**The outward shift of the neighbours, maximum shift of a host atom and density of states near the Fermi level of tungsten vacancies**

Using VASP and PBEsol, I worked out the outward shift of the neighbours, maximum shift of a host atom and density of states near the Fermi level of 12 tungsten vacancies. The results are gathered in the table.

```
crystal	crystal structure	defect	mean outward shift of neighbours (Å)	max. shift of a host atom (Å)	DOS within 0.4 eV of the Fermi level (states/eV per atom)
WB2	P6_3/mmc	W vacancy, cell of 47 atoms	-0.05	0.10	0.3
WSiGe	Cmmm	W vacancy (next to 4 Ge and 6 Si), cell of 35 atoms	-0.05	0.10	0.2
TaW2CN2	P3m1	W vacancy (next to 6 N), cell of 23 atoms	0.06	0.12	0.3
TaWN2	P-6m2	W vacancy, cell of 35 atoms	0.05	0.12	0.2
TaW2C3	P-6m2	W vacancy, cell of 23 atoms	0.11	0.13	0.4
Al5CuWMo	P4/mmm	W vacancy, cell of 31 atoms	-0.01	0.14	0.3
WN	WC type	W vacancy, cell of 35 atoms	0.04	0.15	0.4
NbWMo	P3m1	W vacancy, cell of 26 atoms	-0.04	0.15	0.7
Ta2NbWC4	P3m1	W vacancy, cell of 31 atoms	0.03	0.15	0.3
Ti2CuW2	Cm	W vacancy (site 2 of 2), cell of 24 atoms	-0.05	0.19	1.1
WSiC2	P3m1	W vacancy, cell of 35 atoms	0.17	0.75	0.3
CsW3O9	P6/mmm	W vacancy, cell of 25 atoms	0.39	0.76	0.6
```

Crystals with a higher density of states near the Fermi level mostly turn out to have a larger maximum shift of a host atom as well. The W vacancy in TaW2C3 and the W vacancy in WSiC2 break the pattern. With 0.4 states/eV per atom, the W vacancy in TaW2C3 has the higher density of states near the Fermi level (against 0.3 states/eV per atom for the W vacancy in WSiC2), while its maximum shift of a host atom of 0.13 Å is smaller than the 0.75 Å of the W vacancy in WSiC2. I found another exception in the W vacancy in WB2 and the W vacancy in TaWN2. Although the W vacancy in WB2 has the higher density of states near the Fermi level of the two, 0.3 states/eV per atom versus 0.2 states/eV per atom, its maximum shift of a host atom is smaller: 0.10 Å against 0.12 Å for the W vacancy in TaWN2.